The values of density, mean nearest-neighbour distance and band gap in this table are calculated, not measured. They come from r2SCAN runs in GPAW 26.7.0 for 9 crystals of space group R3m that contain selenium. The column of mean atomic mass comes from the formula, not from the calculations.

```
crystal,density (g/cm³),mean nearest-neighbour distance (Å),band gap (eV),mean atomic mass (u)
ZnBeSe2,4.842,2.29,2.9,58.1
Zn2SeS,4.792,2.36,2.0,60.4
ZnCdSe2,5.450,2.50,1.2,83.9
RbSe3Cl,3.501,2.67,1.1,71.6
GaTlSeS,6.965,2.69,0.1,96.3
MgHgTeSe,5.773,2.69,0.7,107.9
InTlSeS,6.976,2.83,0.6,107.6
AuSbTeSe,8.643,2.89,0.0,131.3
AuBiTeSe,9.604,2.92,0.0,153.1
```

AuBiTeSe has the largest mean nearest-neighbour distance in the table, at 2.92 Å. ZnBeSe2 has the smallest, at 2.29 Å. Sorting by band gap roughly sorts by mean nearest-neighbour distance in the opposite direction. The match is not exact. Compare InTlSeS with GaTlSeS. The band gap of InTlSeS is larger, at 0.6 eV versus 0.1 eV. Its mean nearest-neighbour distance, at 2.83 Å versus 2.69 Å, is larger all the same.